Each of the 9 point defects in crystals that contain ruthenium in the table has been treated with PBE in VASP, and the defect formation energy, outward shift of the neighbours and maximum shift of a host atom given there are the results of these calculations.

```
crystal,crystal structure,defect,defect formation energy (eV),mean outward shift of neighbours (Å),max. shift of a host atom (Å)
RuMo,WC type,"Mo-on-Ru antisite, cell of 36 atoms",0.96,0.0,0.03
Al3NiRu,I4mm,"Ru-on-Ni antisite, cell of 25 atoms",-0.24,0.0,0.06
RuSi,P2_13,"Ru-on-Si antisite, cell of 32 atoms",4.21,0.0,0.28
Al2Ru,I4/mmm,"Ru-on-Al antisite, cell of 27 atoms",3.74,0.0,0.29
Ir3RuO8,Cmmm,"Ru-on-Ir antisite (site 1 of 2), cell of 24 atoms",-0.81,0.0,0.01
Al4CoNiRu2,R-3m,"Co-on-Ru antisite, cell of 32 atoms",0.32,0.0,0.04
TaRu3,Cu3Au type,"Ru-on-Ta antisite, cell of 32 atoms",0.56,-0.1,0.06
RuGe,P2_13,"Ru vacancy, cell of 31 atoms",0.13,-0.1,0.17
RuSb2,Pnnm,"Ru-on-Sb antisite, +0.8% biaxial strain in the (001) plane, cell of 24 atoms",2.96,-0.2,0.28
```

The highest defect formation energy in the table, 4.21 eV, belongs to the Ru-on-Si antisite in RuSi, whereas the Ru-on-Ir antisite in Ir3RuO8 has the lowest, −0.81 eV. A larger maximum shift of a host atom generally goes along with a higher defect formation energy in this table. A comparison of the Ru vacancy in RuGe with the Mo-on-Ru antisite in RuMo runs the other way. With 0.17 Å against 0.03 Å, the maximum shift of a host atom of the Ru vacancy in RuGe is larger, while its defect formation energy, 0.13 eV against 0.96 eV, is lower.

Each defect is taken as neutral, and its energy is stated for atoms exchanged with the pure elements.